### Computed density of states near the Fermi level, minimum optical phonon frequency, lattice parameter a and density for a set of crystals with the Heusler structure

The table lists the density of states near the Fermi level, minimum optical phonon frequency, lattice parameter a and density of 7 crystals with the Heusler structure, calculated with PBEsol in the unnamed plane-wave code.

```
crystal  DOS within 0.2 eV of the Fermi level (states/eV per atom)  min. optical phonon at Γ (cm⁻¹)   a (Å)  density (g/cm³)
Zn2AgAu                                                        0.2                             99.7  6.2401             11.9
TaCu2W                                                         1.1                            108.7  6.0798             14.5
PtRu2W                                                         1.0                            112.2  6.1465             16.6
LiSc2Ru                                                        0.7                            160.1  6.4561              4.9
MnRh2Ge                                                        0.5                            164.2  5.9936             10.3
AlCu2Pt                                                        0.3                            165.9  5.9192             11.2
TiCo2Ge                                                        0.4                            215.1  5.7655              8.3
```

- The highest minimum optical phonon frequency in the table belongs to TiCo2Ge (215.1 cm⁻¹), the lowest to Zn2AgAu (99.7 cm⁻¹).
- The tendency is clear but not strict: a larger lattice parameter a usually means a lower minimum optical phonon frequency.
- Compare LiSc2Ru with TaCu2W: lattice parameter a 6.4561 Å against 6.0798 Å, minimum optical phonon frequency 160.1 cm⁻¹ against 108.7 cm⁻¹. The lattice parameter a of LiSc2Ru is larger, yet its minimum optical phonon frequency is higher.